### Density and volume per atom for a set of crystals that contain lanthanum

Listed below are 17 crystals that contain lanthanum together with their density and volume per atom, as calculated in MACE 0.3.16 at the MACE-MPA-0 level. Unlike the other columns, the mean atomic mass is fixed by the formula and was not computed.

```json
[
  {"crystal": "La2I3Br3 (P-6)", "mean atomic mass (u)": 112.3, "density (g/cm³)": 5.1, "volume per atom (Å³)": 36.58},
  {"crystal": "LaYSc2O6 (R32)", "mean atomic mass (u)": 41.4, "density (g/cm³)": 5.2, "volume per atom (Å³)": 13.14},
  {"crystal": "La2S2O (P2_1/c)", "mean atomic mass (u)": 71.6, "density (g/cm³)": 5.2, "volume per atom (Å³)": 22.70},
  {"crystal": "LaY3O6 (R32)", "mean atomic mass (u)": 50.2, "density (g/cm³)": 5.3, "volume per atom (Å³)": 15.61},
  {"crystal": "LaBiS3 (P3m1)", "mean atomic mass (u)": 88.8, "density (g/cm³)": 5.6, "volume per atom (Å³)": 26.28},
  {"crystal": "LaY3O6 (Cm)", "mean atomic mass (u)": 50.2, "density (g/cm³)": 5.7, "volume per atom (Å³)": 14.60},
  {"crystal": "La5ScO9 (Cm)", "mean atomic mass (u)": 58.9, "density (g/cm³)": 6.0, "volume per atom (Å³)": 16.17},
  {"crystal": "KLaScTaO6 (P4mm)", "mean atomic mass (u)": 50.0, "density (g/cm³)": 6.1, "volume per atom (Å³)": 13.63},
  {"crystal": "Ba2LaSbO6 (R-3)", "mean atomic mass (u)": 63.1, "density (g/cm³)": 6.3, "volume per atom (Å³)": 16.61},
  {"crystal": "LiLa2RuO6 (P2_1/c)", "mean atomic mass (u)": 48.2, "density (g/cm³)": 6.3, "volume per atom (Å³)": 12.60},
  {"crystal": "La2AlFeO6 (R-3)", "mean atomic mass (u)": 45.7, "density (g/cm³)": 6.4, "volume per atom (Å³)": 11.85},
  {"crystal": "La2VZnO6 (P4/mmm)", "mean atomic mass (u)": 49.0, "density (g/cm³)": 6.6, "volume per atom (Å³)": 12.24},
  {"crystal": "LaO2 (I4/mmm)", "mean atomic mass (u)": 57.0, "density (g/cm³)": 6.8, "volume per atom (Å³)": 13.99},
  {"crystal": "La2Lu2N3F3 (Pm)", "mean atomic mass (u)": 72.7, "density (g/cm³)": 7.5, "volume per atom (Å³)": 16.11},
  {"crystal": "LaAuO2 (R-3m)", "mean atomic mass (u)": 92.0, "density (g/cm³)": 7.8, "volume per atom (Å³)": 19.61},
  {"crystal": "La2AgIrSb2 (R3m)", "mean atomic mass (u)": 136.9, "density (g/cm³)": 8.2, "volume per atom (Å³)": 27.88},
  {"crystal": "LaTaCd2N4 (I-4m2)", "mean atomic mass (u)": 75.1, "density (g/cm³)": 8.7, "volume per atom (Å³)": 14.32}
]
```

There is a tendency, rather than a strict rule, for a larger volume per atom to accompany a higher mean atomic mass. The trend does not hold for La5ScO9 and LaTaCd2N4. Although the volume per atom of La5ScO9 is larger (16.17 Å³ against 14.32 Å³), its mean atomic mass of 58.9 u is lower than the 75.1 u of LaTaCd2N4. Compare also LaYSc2O6 with La2VZnO6. Of the two, LaYSc2O6 has the larger volume per atom, 13.14 Å³ as opposed to 12.24 Å³, and yet the lower mean atomic mass, 41.4 u as opposed to 49.0 u.